For 10 crystals that contain tellurium the table gives density, minimum optical phonon frequency and maximum zone-centre phonon frequency without LO shift, each value calculated at the PBEsol level with Quantum ESPRESSO.

```
crystal               density (g/cm³)  min. optical phonon at Γ (cm⁻¹)  max. phonon at Γ, no LO shift (cm⁻¹)
Li2Te (antifluorite)            3.506                           258.58                                 307.0
Ba2TeS (R-3m)                   4.930                            72.15                                 169.4
Zn4Te2SeS (P-42m)               5.384                            59.29                                 269.2
Zn2TeSe (P-4m2)                 5.580                            58.39                                 197.1
ZnBeTe2 (P3m1)                  5.480                            51.14                                 465.8
ScAuTe2 (R-3m)                  6.572                            43.53                                 250.4
Ba3Te2Se (P-6m2)                5.212                            43.27                                 140.6
PtSnTe4 (P2/m)                  8.309                            29.31                                 172.5
GaHgSbTe (R3m)                  6.879                            25.85                                 206.3
MgHgTe2 (R3m)                   5.855                            25.80                                 243.3
```

Of all the crystals here, the density is highest for PtSnTe4 (8.309 g/cm³) and lowest for Li2Te (3.506 g/cm³). If you sort by density, the minimum optical phonon frequencies tend to drop as you go, so a higher density mostly goes with a lower minimum optical phonon frequency. Compare Zn2TeSe with Ba3Te2Se. The density is higher for Zn2TeSe (5.580 g/cm³ against 5.212 g/cm³), but the minimum optical phonon frequency of Zn2TeSe is higher (58.39 cm⁻¹ against 43.27 cm⁻¹).